We calculated the densities of states near the Fermi level of 18 crystals that contain indium with LAK, using VASP, and collected the results in this table. For the structures, we relied on a prior relaxation with PBEsol. The mean atomic mass isn't a calculated result. It follows directly from the formula.

| crystal | mean atomic mass (u) | DOS within 0.2 eV of the Fermi level (states/eV per atom) |
|---|---|---|
| LiInB2C2 (P-3m1) | 27.90 | 0.15 |
| ScMn2InO6 (P-3m1) | 36.56 | 0.08 |
| InNi2Cu (Amm2) | 73.94 | 0.44 |
| In2AsN (P3m1) | 79.64 | 0.16 |
| InSn2N (P6_3/mmc) | 91.56 | 0.32 |
| In2SbP (R-3m) | 95.59 | 0.40 |
| In2SbP (R3m) | 95.59 | 0.01 |
| InSbTe2S (Cm) | 104.77 | 0.42 |
| GaInSb2 (R-3m) | 107.02 | 0.53 |
| In8CdFe (C222) | 108.68 | 0.43 |
| InAg3 (Cmmm) | 109.61 | 0.26 |
| GaIn2W2C (Amm2) | 113.18 | 0.46 |
| In5Sn (C2/m) | 115.47 | 0.44 |
| BaIn2AgRh (I4mm) | 115.55 | 0.58 |
| LaInRh2Sn (I4mm) | 115.65 | 0.49 |
| YInPt2P (P4/nmm) | 124.97 | 0.59 |
| InNi2AuBi (P3m1) | 127.63 | 0.35 |
| LaInRh2Bi (I4mm) | 133.71 | 0.59 |

The mean atomic mass and the density of states near the Fermi level mostly move together, so a higher mean atomic mass usually means a higher density of states near the Fermi level. Compare InNi2AuBi with GaInSb2. Although the mean atomic mass of InNi2AuBi is higher (127.63 u against 107.02 u), its density of states near the Fermi level is lower, at 0.35 states/eV per atom against 0.53 states/eV per atom.